Degree of spin polarisation near the Fermi level and Drude plasma energy for a set of crystals of space group I4/mmm

We calculate the degree of spin polarisation near the Fermi level and Drude plasma energy of 9 crystals of space group I4/mmm with PBE, using VASP 6.6.1, and collect the values in the table below.

| crystal | degree of spin polarisation (%) | Drude plasma energy (eV) |
|---|---|---|
| FeCo2 | 55 | 6.2 |
| Fe2CoNi2 | 56 | 5.6 |
| Co3Cu | 75 | 6.3 |
| Co2Pd | 64 | 6.2 |
| LaCo2P2 | 35 | 3.9 |
| LaCo2As2 | 4 | 3.8 |
| SrCo2P2 | 30 | 4.1 |
| Ni2PdPt | 66 | 6.0 |
| Co2NiCu | 73 | 6.1 |

The Drude plasma energy ranges from 3.8 eV for LaCo2As2 to 6.3 eV for Co3Cu. On the whole, the Drude plasma energy rises with the degree of spin polarisation near the Fermi level, with some exceptions. Ni2PdPt and FeCo2 go against this tendency: Ni2PdPt has the higher degree of spin polarisation near the Fermi level (66 % against 55 %), yet its Drude plasma energy is lower (6.0 eV against 6.2 eV).